The table listed the net spin moments per atom of 8 crystals of space group C2/m, calculated with LDA+U in VASP. The crystal structures had been relaxed beforehand with PBEsol. The mean atomic mass came from the formula alone and needed no calculation.

| crystal | mean atomic mass (u) | net moment per atom (μB) |
|---|---|---|
| Mg3MnO4 | 23.98 | 0.0 |
| CuSnO3 | 46.05 | 0.2 |
| Ti2NbMoO8 | 34.38 | 0.2 |
| VO2 | 27.65 | 0.3 |
| Ca3MnO4 | 29.90 | 0.6 |
| MnBi2Se4 | 112.68 | 0.7 |
| CsCrCl3 | 58.25 | 0.8 |
| Cs2CrFeCl6 | 58.64 | 0.8 |

- Taken separately, the 5 crystals that contain oxygen averaged 0.3 μB in net spin moment per atom, while the others averaged 0.8 μB.
- Crystals with a higher mean atomic mass tended to have a larger net spin moment per atom as well.
- Not every crystal followed this tendency. CuSnO3, with a mean atomic mass of 46.05 u, had a higher mean atomic mass than Ca3MnO4 (29.90 u), yet its net spin moment per atom of 0.2 μB was smaller than the 0.6 μB of Ca3MnO4.